Data brief on crystals of space group Cmcm: minimum direct gaps

For 10 crystals of space group Cmcm, I give the minimum direct gaps below. These are calculated values, obtained with HSE06 as implemented in VASP 6.6.1. I used structures that had already been relaxed with r2SCAN. The column for mean atomic mass is derived from each formula, not computed.

```
crystal,minimum direct gap (eV),mean atomic mass (u)
CaSO4,7.58,22.7
Y2HfO5,5.96,54.5
BiSbSe4,1.07,107.8
MgSO4,7.96,20.1
BaSe3,1.09,93.6
CuAgS,1.10,67.8
Si,1.14,28.1
CsPbI3,3.14,144.2
VGaO4,4.80,30.8
Al2O3,6.51,20.4
```

MgSO4 has the largest minimum direct gap here (7.96 eV), while BiSbSe4 has the smallest (1.07 eV). As a rule, the mean atomic mass is lower where the minimum direct gap is larger, with some exceptions. Y2HfO5 and Si do not fit the tendency. With 5.96 eV against 1.14 eV, Y2HfO5 has the larger minimum direct gap, while its mean atomic mass of 54.5 u is higher than the 28.1 u of Si. Averaged over the 5 crystals that contain oxygen, the minimum direct gap is 6.56 eV, against 1.51 eV for the rest.